Band gap, formation energy and volume per atom of crystals of space group Pm-3m

The table lists the band gap, formation energy and volume per atom of 8 crystals of space group Pm-3m, calculated with optB88-vdW in CP2K.

| crystal | band gap (eV) | formation energy (eV/atom) | volume per atom (Å³) |
|---|---|---|---|
| Ti3TlC | 0.00 | -0.4979 | 15.47 |
| Sc3AlC | 0.00 | -0.7092 | 18.18 |
| CdPb3Se4 | 0.00 | -0.5754 | 29.41 |
| Lu3InN | 0.00 | -1.1028 | 20.29 |
| Ba3GeS4 | 1.16 | -1.7901 | 31.21 |
| Ba3SnS4 | 1.20 | -1.9171 | 32.01 |
| Ba3PbS4 | 1.82 | -1.9817 | 32.31 |
| Sr4Te3S | 2.04 | -1.9490 | 35.00 |

The series Ba3GeS4 1.16 eV, Ba3SnS4 1.20 eV, Ba3PbS4 1.82 eV shows the band gap rising at every step down the group. Where the band gap is larger, the volume per atom is mostly larger too. The 4 crystals that contain sulfur have a mean band gap of 1.55 eV, the others one of 0.00 eV.